## Point defects in crystals that contain zirconium and their calculated change in volume per atom and distance to the site's neighbours

What you see in the table are the change in volume per atom and distance to the site's neighbours of 11 point defects in crystals that contain zirconium, calculated with SevenNet-l3i5 using SevenNet 0.13.0.

```
crystal	crystal structure	defect	change in volume (%)	mean distance to neighbours (Å)
ZrTi3O8	C222	S-doped, cell of 36 atoms	2.63	2.39
ZrN	rock salt	Se-doped, cell of 54 atoms	2.47	2.54
Zr4CN3	C2/m	8.33% S	2.41	2.46
Li2ZrTeO6	R3	Cu-doped, cell of 40 atoms	0.92	2.00
Zr2Ti3N5	R-3m	5% O	0.50	2.25
Zr2Sn2SeS7	Cm	P-doped, cell of 24 atoms	0.16	2.62
ZrTi2Ga4	I4/mmm	Nb-doped, cell of 28 atoms	-0.79	2.77
ZrAl3	I4/mmm	10% Ta	-0.88	2.86
Zr3GeO8	I-42m	8.33% V	-1.03	1.89
Zr2Hf3N5	R-3m	Ti-doped, cell of 30 atoms	-1.35	2.23
YZrHf2	Pmm2	25% W	-4.14	3.22
```

Sorting by distance to the site's neighbours tells you little about the change in volume per atom. The two don't follow each other in any obvious way in this set. Of all the crystals here, YZrHf2 with 25% W has the largest distance to the site's neighbours, at 3.22 Å, and Zr3GeO8 with 8.33% V has the smallest, at 1.89 Å. If we split the table, the 3 crystals that contain oxygen average 2.09 Å in distance to the site's neighbours, and the others average 2.62 Å.